### Minimum direct gaps of crystals that contain oxygen

The 6 crystals that contain oxygen in the table below were treated with LDA+U in VASP, and their calculated minimum direct gaps are listed. Prior to these calculations, all structures were relaxed with PBE+D3(BJ). The mean atomic mass given in the table is derived from the composition alone and is not a result of the calculations.

| crystal | mean atomic mass (u) | minimum direct gap (eV) |
|---|---|---|
| AuSO3 (P2_1/m) | 55.41 | 0.36 |
| CuSO3 (P2_1/m) | 28.72 | 1.09 |
| AgSO3 (P2_1/m) | 37.59 | 1.40 |
| TiSb2H2O6 (P-3m1) | 35.40 | 2.46 |
| HfSb2H2O6 (P-3m1) | 47.27 | 2.92 |
| ZrSb2H2O6 (P-3m1) | 39.34 | 3.11 |

For the crystals in the table, the minimum direct gap and the mean atomic mass appear to be unrelated. The 3 crystals that contain sulfur have a mean minimum direct gap of 0.95 eV, compared with 2.83 eV for the remainder.